Listed below are 9 films with (11-20) faces that contain boron with their density of states near the Fermi level and work function. All values were calculated with r2SCAN, using VASP 6.6.1. Crystal structures were relaxed with PBEsol before these calculations.

```
crystal	crystal structure	film	DOS within 0.2 eV of the Fermi level (states/eV per atom)	work function (eV)
Y5Hf2B14(11-20)	–	12 Å, Hf at the surface	0.43	4.1
Sc3Zr2B10(11-20)	–	8 Å, Zr at the surface	0.43	3.9
HfB2(11-20)	–	8 Å, Hf at the surface	0.40	4.3
Lu2ZrB6(11-20)	–	10 Å, Zr at the surface	0.39	3.9
ZrB2(11-20)	–	8 Å, Zr at the surface	0.39	4.0
YB2(11-20)	P6/mmm	11.5 Å	0.35	3.0
Lu2Hf3B10(11-20)	–	8 Å, Lu at the surface	0.31	3.3
TaB2(11-20)	–	9 Å, Ta at the surface	0.26	4.7
InBSbN(11-20)	P3m1	5.4 Å	0.17	4.6
```

At the top of the range in work function stands TaB2(11-20), with 4.7 eV. At the bottom stands YB2(11-20), with 3.0 eV. The density of states near the Fermi level and the work function show no obvious connection here.